The table lists the electron affinity and band gap of 9 films with (100) faces that contain oxygen, all calculated with PBE0@PBE in GPAW 26.7.0. The structures come from an earlier relaxation with PBEsol.

```
crystal,crystal structure,film,electron affinity (eV),band gap (eV)
YPO4(100),–,"10 Å, O at the surface",1.42,7.6
BaSeO3(100),P2_1/m,8.9 Å,0.48,5.9
LaTaSi2O8(100),I-4m2,6.9 Å,3.00,5.8
BaSrZr2O6(100),I-42m,5.8 Å,0.83,5.8
SrCaO4(100),I422,4.9 Å,0.75,5.0
Li3Al2GaO6(100),C2/m,4.3 Å,1.58,4.7
Si2Ge2AsN3O2(100),–,"10 Å, As at the surface",3.15,3.1
Si2Ge2SbN3O2(100),–,"10 Å, Sb at the surface",2.62,2.7
SnSiO4(100),Pmn2_1,4.4 Å,6.47,2.1
```

Where the band gap is larger, the electron affinity tends to be smaller. Compare YPO4(100) and SrCaO4(100). The band gap of YPO4(100) is larger, 7.6 eV against 5.0 eV, but its electron affinity is larger: 1.42 eV against 0.75 eV.

Compare also LaTaSi2O8(100) and Li3Al2GaO6(100): the band gap is 5.8 eV for LaTaSi2O8(100) and 4.7 eV for Li3Al2GaO6(100), so LaTaSi2O8(100) has the larger band gap. The electron affinity, however, is larger for LaTaSi2O8(100) (3.00 eV) than for Li3Al2GaO6(100) (1.58 eV). SnSiO4(100) has the largest electron affinity in the table, 6.47 eV, and BaSeO3(100) has the smallest electron affinity, 0.48 eV.